Point defects in crystals that contain iridium: maximum shift of a host atom and outward shift of the neighbours

The table below gives the maximum shift of a host atom and outward shift of the neighbours of 11 point defects in crystals that contain iridium, calculated with r2SCAN in VASP 6.6.1.

| crystal | crystal structure | defect | max. shift of a host atom (Å) | mean outward shift of neighbours (Å) |
|---|---|---|---|---|
| IrRuO4 | P-42_1m | O vacancy (next to 2 Ir and 1 Ru), cell of 23 atoms | 0.2 | −0.14 |
| IrSb3 | Im-3 | Ir vacancy, cell of 31 atoms | 0.1 | −0.06 |
| YIr2 | cubic Laves | Ir-on-Y antisite, cell of 24 atoms | 0.2 | −0.06 |
| Ta2NbIr | Heusler | Ir vacancy, cell of 31 atoms | 0.0 | −0.05 |
| Ir | hcp | Ir vacancy, cell of 35 atoms | 0.1 | −0.05 |
| Ag3Ir3W4Mo2 | Pm | Mo vacancy (next to 4 Ag, 4 Ir, 1 Mo and 3 W), cell of 23 atoms | 0.1 | −0.02 |
| Ir5Ru3 | Amm2 | Ru-on-Ir antisite (site 3 of 3), cell of 32 atoms | 0.0 | −0.01 |
| Be2AlGaIr4 | R-3m | Be vacancy, cell of 31 atoms | 0.1 | 0.00 |
| AlIr | CsCl type | Al vacancy, cell of 31 atoms | 0.1 | 0.01 |
| Al3Cu3Ir2 | P3m1 | Ir vacancy (next to 6 Al and 5 Cu), cell of 31 atoms | 0.3 | 0.04 |
| LiBeCuIr | F-43m | Li-on-Be antisite, cell of 32 atoms | 0.1 | 0.05 |

Of all entries, the O vacancy in IrRuO4 shows the smallest outward shift of the neighbours, −0.14 Å, while the Li-on-Be antisite in LiBeCuIr shows the largest, 0.05 Å. There is no clear connection between the outward shift of the neighbours and the maximum shift of a host atom of these crystals. The 3 crystals that contain aluminium have a mean outward shift of the neighbours of 0.02 Å, while the others have a mean of −0.04 Å.